**Overview of Drude plasma energy, elastic constant C11 and basal-plane product of resistivity and mean free path for crystals of two elements**

Below are 10 crystals of two elements with their Drude plasma energy, elastic constant C11 and basal-plane product of resistivity and mean free path, as calculated in the unnamed plane-wave code with r2SCAN.

<table>
<tr><th>crystal</th><th>Drude plasma energy (eV)</th><th>C11 (GPa)</th><th>basal-plane product of resistivity and mean free path (×10⁻¹⁶ Ω m²)</th></tr>
<tr><td>TaNi3 (I4/mmm)</td><td>4.334</td><td>330.3</td><td>12.8</td></tr>
<tr><td>TaN (NiAs type)</td><td>4.852</td><td>686.3</td><td>15.5</td></tr>
<tr><td>Ta2Re3 (R-3m)</td><td>6.215</td><td>525.7</td><td>8.8</td></tr>
<tr><td>TiCu (P4/mmm)</td><td>6.351</td><td>113.0</td><td>4.9</td></tr>
<tr><td>AuRu (WC type)</td><td>6.476</td><td>327.2</td><td>6.2</td></tr>
<tr><td>Nb2Mo3 (R-3m)</td><td>6.882</td><td>348.8</td><td>8.1</td></tr>
<tr><td>TiNb3 (P4/mmm)</td><td>6.937</td><td>214.9</td><td>4.5</td></tr>
<tr><td>NbW3 (P4/mmm)</td><td>7.000</td><td>443.6</td><td>9.9</td></tr>
<tr><td>TaNb (P4/nmm)</td><td>8.290</td><td>263.5</td><td>4.6</td></tr>
<tr><td>WN (WC type)</td><td>8.515</td><td>683.5</td><td>5.3</td></tr>
</table>

On the whole, the elastic constant C11 and the basal-plane product of resistivity and mean free path go up together: a higher elastic constant C11 tends to come with a larger basal-plane product of resistivity and mean free path. WN and TaNi3 do not follow this. The elastic constant C11 of WN is higher (683.5 GPa versus 330.3 GPa), but its basal-plane product of resistivity and mean free path of 5.3 ×10⁻¹⁶ Ω m² is smaller than the 12.8 ×10⁻¹⁶ Ω m² of TaNi3. In terms of elastic constant C11, TiCu sits at the low end with 113.0 GPa and TaN at the high end with 686.3 GPa.